Table of maximum zone-centre phonon frequency without LO shift, Young's modulus and entropy at 298 K: crystals of two elements

For this table we calculated the maximum zone-centre phonon frequency without LO shift, Young's modulus and entropy at 298 K of 8 crystals of two elements, using PBEsol as implemented in Quantum ESPRESSO 7.5. Mean atomic masses are taken from the formulas and are not part of the calculated output.

| crystal | max. phonon at Γ, no LO shift (cm⁻¹) | Young's modulus (GPa) | entropy at 298 K (J/(K·mol of atoms)) | mean atomic mass (u) |
|---|---|---|---|---|
| SnAs (rock salt) | 96.9 | 94 | 42.42 | 96.82 |
| BaSe3 (P-42_1m) | 243.1 | 57 | 43.31 | 93.56 |
| Ga2Pd (antifluorite) | 182.6 | 54 | 39.20 | 81.96 |
| Ga2Pt (antifluorite) | 170.8 | 65 | 39.58 | 111.51 |
| La2O3 (P-3m1) | 440.5 | 118 | 26.01 | 65.16 |
| RuP4 (P2_1/c) | 514.1 | 266 | 18.57 | 44.99 |
| MgTe (rock salt) | 155.9 | 82 | 39.85 | 75.95 |
| VAs (NiAs type) | 310.4 | 227 | 26.39 | 62.93 |

Of all entries, RuP4 has the lowest entropy at 298 K and BaSe3 the highest, at 18.57 J/(K·mol of atoms) and 43.31 J/(K·mol of atoms) respectively. Crystals with a higher maximum zone-centre phonon frequency without LO shift tend to have a lower entropy at 298 K, though not in every case. One exception is BaSe3. Its maximum zone-centre phonon frequency without LO shift is higher than that of Ga2Pt (243.1 cm⁻¹ against 170.8 cm⁻¹), yet its entropy at 298 K is higher (43.31 J/(K·mol of atoms) against 39.58 J/(K·mol of atoms)).